**Calculated band gap and mean nearest-neighbour distance in crystals of space group Pnnm**

This table covers 8 crystals of space group Pnnm. For each crystal it gives band gap and mean nearest-neighbour distance, as calculated with r2SCAN in GPAW 26.7.0.

\begin{tabular}{lrr}
\hline
crystal & band gap (eV) & mean nearest-neighbour distance (Å) \\
\hline
MgSi2B2 & 0.000 & 2.09 \\
W2C & 0.000 & 2.11 \\
FeAs2 & 0.503 & 2.36 \\
RuAs2 & 0.560 & 2.46 \\
FeSe2 & 0.774 & 2.36 \\
InS & 1.778 & 2.52 \\
CaI2 & 3.978 & 3.13 \\
CaBr2 & 5.174 & 2.90 \\
\hline
\end{tabular}

In most pairs of crystals, the one with the larger mean nearest-neighbour distance also has the larger band gap. Compare RuAs2 with FeSe2. The mean nearest-neighbour distance of RuAs2 is larger: 2.46 Å against 2.36 Å. The band gap of RuAs2 is smaller: 0.560 eV against 0.774 eV.